**Elastic constant C44 and minimum optical phonon frequency for crystals that contain cobalt**

Calculations with SevenNet-0 in SevenNet 0.13.0 supplied the elastic constant C44 and minimum optical phonon frequency shown here for 9 crystals that contain cobalt. Mean atomic mass is not a calculated result but follows from the chemical formula.

\begin{tabular}{lrrr}
\hline
crystal & C44 (GPa) & min. optical phonon at Γ (cm⁻¹) & mean atomic mass (u) \\
\hline
Ti2TaCo8W (R3m) & 54 & 47.88 & 77.7 \\
SrCaCo8Sn4 (I422) & 15 & 46.86 & 76.7 \\
La2MnCoSi2 (P-4m2) & 20 & 65.28 & 74.6 \\
Co2NiAg (P4mm) & 74 & 94.77 & 71.1 \\
Co5Cu3 (R-3m) & 41 & 99.01 & 60.7 \\
CoNiCu (P3m1) & 35 & 81.83 & 60.4 \\
V2Co (I4/mcm) & 57 & 116.09 & 53.6 \\
CoSi (P2\_13) & 97 & 173.34 & 43.5 \\
Al8Co (I4/mmm) & 6 & 96.96 & 30.5 \\
\hline
\end{tabular}

CoSi has the highest minimum optical phonon frequency in the table, at 173.34 cm⁻¹, and SrCaCo8Sn4 the lowest, at 46.86 cm⁻¹. Crystals with a higher mean atomic mass mostly have a lower minimum optical phonon frequency, though there are exceptions. Consider V2Co and Al8Co. Although the mean atomic mass of V2Co is higher (53.6 u against 30.5 u), its minimum optical phonon frequency is higher: 116.09 cm⁻¹ against 96.96 cm⁻¹.